### Point defects in crystals that contain tungsten, calculated change in volume per atom and distance to the site's neighbours

For 9 point defects in crystals that contain tungsten, the change in volume per atom and distance to the site's neighbours were calculated at the PBE+D3(BJ) level in VASP 6.6.1. The results are tabulated below.

```
crystal     crystal structure                      defect  change in volume (%)  mean distance to neighbours (Å)
NbWS4                   P-6m2  Al-doped, cell of 24 atoms                 0.177                            2.435
WMoSeS3                  P3m1                      25% Nb                 0.766                            2.501
TaWS4                   P-6m2                      25% Cl                -0.080                            2.515
W3MoSe6S2                P3m1                    4.17% As                -0.344                            2.536
NbWSe4                  P-6m2  In-doped, cell of 24 atoms                 3.630                            2.702
WMoTe2S2                 P3m1                      25% Br                 2.803                            2.703
W2Mo2TeSe7               P3m1  Bi-doped, cell of 36 atoms                 3.312                            2.827
W4Te3Se5                 P3m1                     16.7% I                 0.233                            2.842
TaWTe2Se2                P3m1  Bi-doped, cell of 24 atoms                -0.511                            3.022
```

The distance to the site's neighbours did not follow the change in volume per atom in any evident way. The change in volume per atom was largest for In-doped NbWSe4 (3.630 %) and smallest for Bi-doped TaWTe2Se2 (-0.511 %).